Calculated outward shift of the neighbours and maximum shift of a host atom for oxygen vacancies

The outward shift of the neighbours and maximum shift of a host atom of 10 oxygen vacancies are tabulated below. I obtained them from calculations with SevenNet-0, carried out in SevenNet 0.13.0.

\begin{tabular}{lrrrr}
\hline
crystal & crystal structure & defect & mean outward shift of neighbours (Å) & max. shift of a host atom (Å) \\
\hline
WO3 & P4/nmm & O vacancy (next to 1 W), cell of 31 atoms & 0.15 & 0.23 \\
Co3O4 & Fd-3m & O vacancy, cell of 27 atoms & 0.11 & 0.25 \\
IrO2 & P4\_2/mnm & O vacancy, cell of 23 atoms & 0.10 & 0.16 \\
Sr2NbRuO6 & I4/m & O vacancy (6-fold site), cell of 29 atoms & 0.05 & 0.17 \\
ZnCdO2 & Cm & O vacancy (site 4 of 6), cell of 35 atoms & 0.02 & 0.41 \\
Mg3Zn5O8 & Pm & O vacancy (site 3 of 8), cell of 31 atoms & -0.07 & 0.27 \\
WSiGe2O8 & Immm & O vacancy (next to 2 Ge and 1 W), cell of 23 atoms & -0.10 & 0.78 \\
SiGeO4 & C222\_1 & O vacancy (site 1 of 2), cell of 23 atoms & -0.29 & 0.50 \\
GeO2 & P3\_121 & O vacancy, cell of 26 atoms & -0.29 & 0.37 \\
Si2GeO6 & C2 & O vacancy (site 3 of 3), cell of 35 atoms & -0.30 & 0.63 \\
\hline
\end{tabular}

- The outward shift of the neighbours ranges from −0.30 Å for the O vacancy in Si2GeO6 to 0.15 Å for the O vacancy in WO3.
- I see a tendency for the outward shift of the neighbours to run against the maximum shift of a host atom: where the maximum shift of a host atom is larger, the outward shift of the neighbours is mostly smaller.
- I find that the O vacancy in WO3 and the O vacancy in IrO2 break the tendency. The O vacancy in WO3 has the larger maximum shift of a host atom (0.23 Å to 0.16 Å), while its outward shift of the neighbours, 0.15 Å, is larger than that of the O vacancy in IrO2, 0.10 Å.
- The O vacancy in Co3O4 and the O vacancy in Sr2NbRuO6 do not follow the tendency either. With 0.25 Å against 0.17 Å, the O vacancy in Co3O4 has the larger maximum shift of a host atom, but its outward shift of the neighbours is larger, at 0.11 Å compared with 0.05 Å for the O vacancy in Sr2NbRuO6.
- The 4 crystals that contain germanium have a mean outward shift of the neighbours of −0.24 Å. For the others the mean is 0.06 Å.